# Volume per atom and density for crystals of three elements

The table lists volume per atom and density for 19 crystals of three elements, calculated with PET-OMAD-S in UPET 0.3.1.

\begin{tabular}{lrrr}
\hline
crystal & structure & volume per atom (Å³) & density (g/cm³) \\
\hline
TaV3C4 & Pm-3m & 9.412 & 8.42 \\
VMoC2 & P4/mmm & 9.525 & 7.45 \\
TiMoN & I4\_1md & 11.876 & 7.36 \\
LiAl2Ni & Heusler & 12.442 & 3.99 \\
NbAlN & P4/nmm & 13.007 & 5.70 \\
NiPdSi2 & Pmn2\_1 & 13.275 & 6.92 \\
CaSb2O6 & P-31m & 13.424 & 5.22 \\
NbWSi4 & Amm2 & 14.041 & 7.67 \\
Ta6Si2B & P-62m & 15.132 & 14.05 \\
Y3GaN4 & Pm & 15.598 & 5.22 \\
AgGaS2 & R3m & 18.589 & 5.40 \\
AlCuSe2 & R3m & 21.427 & 4.81 \\
Si5Ge2Sn & R3m & 22.240 & 3.77 \\
ScTaPb4 & F222 & 23.834 & 12.25 \\
Ga5Sb3As2 & Imm2 & 26.050 & 5.51 \\
In2BiSb & Pmm2 & 28.369 & 8.20 \\
Zn7CdTe8 & R3m & 28.741 & 5.74 \\
CsBrF & I4/mmm & 29.806 & 4.30 \\
Cd2TeSe & Cm & 31.083 & 5.76 \\
\hline
\end{tabular}

Volume per atom ranges from 9.412 Å³ for TaV3C4 to 31.083 Å³ for Cd2TeSe. The density does not follow the volume per atom in any clear way. The density is set by two quantities: the mean atomic mass and the volume per atom. Their ratio in u/Å³, times 1.6605, is the density in g/cm³.